## Computed values of c-axis product of resistivity and mean free path, c-axis Drude plasma energy and Fermi velocity for crystals of three elements

I used the unnamed code with r2SCAN to calculate the c-axis product of resistivity and mean free path, c-axis Drude plasma energy and Fermi velocity of 12 crystals of three elements. The table collects the results.

\begin{tabular}{lrrr}
\hline
crystal & c-axis product of resistivity and mean free path (×10⁻¹⁶ Ω m²) & c-axis Drude plasma energy (eV) & mean Fermi velocity (×10⁵ m/s) \\
\hline
WMoGe (P3m1) & 18.368 & 3.186 & 2.993 \\
TiNbC (R3m) & 8.242 & 4.880 & 3.484 \\
NbVB (P3m1) & 14.776 & 3.533 & 3.539 \\
Hf2PC (P-3m1) & 18.773 & 3.370 & 3.619 \\
TiTaRu2 (P-6m2) & 12.019 & 3.522 & 3.695 \\
VWC2 (P-4m2) & 9.471 & 4.869 & 3.821 \\
ZrWGe2 (P-6m2) & 11.265 & 4.858 & 3.913 \\
ZrWSi2 (P-6m2) & 12.170 & 4.811 & 4.183 \\
NbVC2 (R-3m) & 11.120 & 4.940 & 4.901 \\
WSiC (I4mm) & 11.133 & 4.951 & 5.019 \\
TiTaC2 (P-6m2) & 7.485 & 6.756 & 6.308 \\
InCuPd2 (I4/mmm) & 7.749 & 8.556 & 10.688 \\
\hline
\end{tabular}

Where the c-axis Drude plasma energy is higher, the c-axis product of resistivity and mean free path tends to be smaller. The tendency does not hold for WSiC and TiNbC. The c-axis Drude plasma energy of WSiC is higher (4.951 eV against 4.880 eV), but its c-axis product of resistivity and mean free path (11.133 ×10⁻¹⁶ Ω m²) is larger than that of TiNbC (8.242 ×10⁻¹⁶ Ω m²). Of the crystals listed, InCuPd2 has the highest c-axis Drude plasma energy (8.556 eV) and WMoGe the lowest c-axis Drude plasma energy (3.186 eV).